Minimum direct gaps of crystals of space group R-3 that contain oxygen

Below are minimum direct gaps for 11 crystals of space group R-3 that contain oxygen. They come from calculations with AM05, carried out in Quantum ESPRESSO. The crystal structures had been relaxed with PBEsol before these calculations. The mean atomic mass is not a calculated result. It follows directly from the formula.

\begin{tabular}{lrr}
\hline
crystal & minimum direct gap (eV) & mean atomic mass (u) \\
\hline
Ba2TaBiO6 & 2.5 & 76.06 \\
Sr2TaBiO6 & 2.4 & 66.12 \\
Sr2LaTaO6 & 4.0 & 59.11 \\
Sr2ScTaO6 & 3.6 & 49.71 \\
Sr2TaAlO6 & 3.7 & 47.92 \\
Sc2O3 & 4.2 & 27.58 \\
CaCdC2O6 & 4.4 & 27.25 \\
CaTi4P6O24 & 3.0 & 22.90 \\
CaZnC2O6 & 5.0 & 22.55 \\
Li8HfO6 & 5.8 & 22.00 \\
CaMgC2O6 & 5.5 & 18.44 \\
\hline
\end{tabular}

The minimum direct gap is largest for Li8HfO6, with 5.8 eV, and smallest for Sr2TaBiO6, with 2.4 eV. Broadly, a larger minimum direct gap comes with a lower mean atomic mass in this table, although the pattern is not strict.

Sr2LaTaO6 and CaTi4P6O24 go against this tendency. Sr2LaTaO6 has the larger minimum direct gap (4.0 eV against 3.0 eV), yet its mean atomic mass is higher (59.11 u against 22.90 u). The mean minimum direct gap is 3.2 eV for the 5 crystals that contain tantalum and 4.7 eV for the rest.